Included here are 16 crystals that contain silicon, each with its formation energy and minimum direct gap. The calculations were carried out in VASP at the PBEsol level.

| crystal | formation energy (eV/atom) | minimum direct gap (eV) |
|---|---|---|
| Si2PbC3 (P6_3mc) | 0.53 | 1.1 |
| Si3Ge2Sn (Imm2) | 0.08 | 0.2 |
| Si3GeSn (Cm) | 0.08 | 0.5 |
| Si3SnC4 (P-43m) | 0.07 | 1.8 |
| Si7Ge8Sn (Pm) | 0.04 | 0.2 |
| Si3P4 (P31c) | -0.02 | 0.8 |
| Si3GeC4 (Pmm2) | -0.11 | 1.4 |
| HfSi3C4 (R3m) | -0.11 | 1.4 |
| Hf3Si3N8 (P31c) | -1.32 | 2.5 |
| SiGe3O8 (P2/m) | -2.03 | 2.2 |
| SrSiGePbO6 (Pmmm) | -2.17 | 1.1 |
| Mg2ZrSiO6 (Pmm2) | -2.72 | 3.2 |
| TiSiO4 (Cmcm) | -2.89 | 1.8 |
| TiSiO4 (P2/c) | -2.91 | 2.7 |
| Sr3TaAl3Si2O14 (P321) | -3.14 | 4.7 |
| Zr2HfSiO8 (Pmmm) | -3.19 | 1.6 |

Although their formation energy is almost identical, -3.14 eV/atom for Sr3TaAl3Si2O14 and -3.19 eV/atom for Zr2HfSiO8, the two differ markedly in minimum direct gap: 4.7 eV against 1.6 eV. On the whole, formation energy and minimum direct gap move in opposite directions: where the formation energy is higher, the minimum direct gap tends to be smaller. One counter-example is Si3SnC4, whose formation energy of 0.07 eV/atom is higher than the -2.17 eV/atom of SrSiGePbO6. Even so, its minimum direct gap is larger, at 1.8 eV compared with 1.1 eV. Splitting the table, the 7 crystals that contain oxygen average 2.5 eV in minimum direct gap, and the remainder 1.1 eV.